Below you'll find 7 crystals of space group C222 with their maximum atomic spin moment, formation energy and volume per atom. These are calculated values. The method was PBEsol, run in VASP.

| crystal | max. spin moment of an atom (μB) | formation energy (eV/atom) | volume per atom (Å³) |
|---|---|---|---|
| Ti3WO8 | 0.33 | -2.81 | 11.676 |
| ZrHfRu2O8 | 1.00 | -2.16 | 12.902 |
| ZrHfV2O8 | 0.99 | -2.93 | 12.293 |
| Ti2NbO6 | 0.28 | -2.81 | 20.962 |
| Zr2HfVS8 | 1.02 | -1.23 | 21.367 |
| In8CdFe | 1.75 | 0.12 | 24.110 |
| TaNbV2O8 | 1.70 | -2.60 | 12.006 |

Crystals with a higher formation energy mostly have a larger maximum atomic spin moment as well. It is a tendency, not a strict rule. Ti2NbO6 is one case that doesn't fit. Its formation energy of -2.81 eV/atom is higher than the -2.93 eV/atom of ZrHfV2O8. Its maximum atomic spin moment of 0.28 μB is smaller than the 0.99 μB of ZrHfV2O8. The formation energy of In8CdFe is the highest here, 0.12 eV/atom. The formation energy of ZrHfV2O8 is the lowest, -2.93 eV/atom.